Values of Fermi velocity and density of states near the Fermi level for crystals of two elements

The following 9 crystals of two elements are shown with Fermi velocity and density of states near the Fermi level. The calculations used WC and were run in SIESTA. The structures were not relaxed with the method used here. They were relaxed with PBEsol first. The mean atomic mass needs no calculation. The formula alone fixes it.

| crystal | structure | mean Fermi velocity (×10⁵ m/s) | DOS within 0.2 eV of the Fermi level (states/eV per atom) | mean atomic mass (u) |
|---|---|---|---|---|
| NiTe2 | CdI2 type | 6.04 | 0.526 | 104.63 |
| PdRh3 | Imm2 | 2.53 | 1.921 | 103.79 |
| CuRu | WC type | 3.72 | 1.222 | 82.31 |
| Ni2Pd | CdI2 type | 2.56 | 1.656 | 74.60 |
| TiMo | CsCl type | 4.38 | 1.666 | 71.91 |
| MnCo | WC type | 3.23 | 1.268 | 56.94 |
| TiCu | P4/nmm | 3.82 | 0.591 | 55.71 |
| Al3Ni | I4/mmm | 6.78 | 0.497 | 34.91 |
| MnN | wurtzite | 2.81 | 0.779 | 34.47 |

A higher density of states near the Fermi level goes with a lower Fermi velocity in most cases here. One exception is TiMo against MnN. TiMo has the higher density of states near the Fermi level (1.666 states/eV per atom against 0.779 states/eV per atom), but its Fermi velocity is higher: 4.38 ×10⁵ m/s against 2.81 ×10⁵ m/s.